Crystals of space group R-3m: effective hole mass and band gap

We calculated the effective hole mass and band gap of 8 crystals of space group R-3m. The method was r2SCAN+rVV10, and the program was VASP. Structural relaxation was done separately, using r2SCAN. The mean atomic mass is given for reference. It is obtained from the formula, not from the calculations.

| crystal | mean atomic mass (u) | hole mass (mₑ) | band gap (eV) |
|---|---|---|---|
| Cs2LiLuCl6 | 66.0 | 1.9 | 5.9 |
| MgNiO2 | 28.7 | 1.8 | 2.5 |
| Rb2LiLuCl6 | 56.6 | 1.7 | 5.8 |
| K2LiLuCl6 | 47.3 | 1.6 | 5.7 |
| ZnGeO2 | 42.5 | 0.7 | 0.6 |
| Al2CO | 20.5 | 0.6 | 1.2 |
| Sc5Al3N8 | 26.1 | 0.4 | 0.8 |
| ZrPbN2 | 81.6 | 0.3 | 0.3 |

The effective hole mass of Cs2LiLuCl6 is the largest in this set, at 1.9 mₑ. At the other end, ZrPbN2 has an effective hole mass of 0.3 mₑ. Crystals with a larger effective hole mass tend to have a larger band gap. The trend is not strict. MgNiO2 and Rb2LiLuCl6 run against this trend. MgNiO2 has the larger effective hole mass (1.8 mₑ against 1.7 mₑ). Yet its band gap is smaller, at 2.5 eV against 5.8 eV. Averaged over the 3 crystals that contain chlorine, the effective hole mass is 1.7 mₑ. Averaged over the rest, it is 0.8 mₑ. In the series K2LiLuCl6 1.6 mₑ, Rb2LiLuCl6 1.7 mₑ, Cs2LiLuCl6 1.9 mₑ, one element moves down its group. The effective hole mass rises at each step.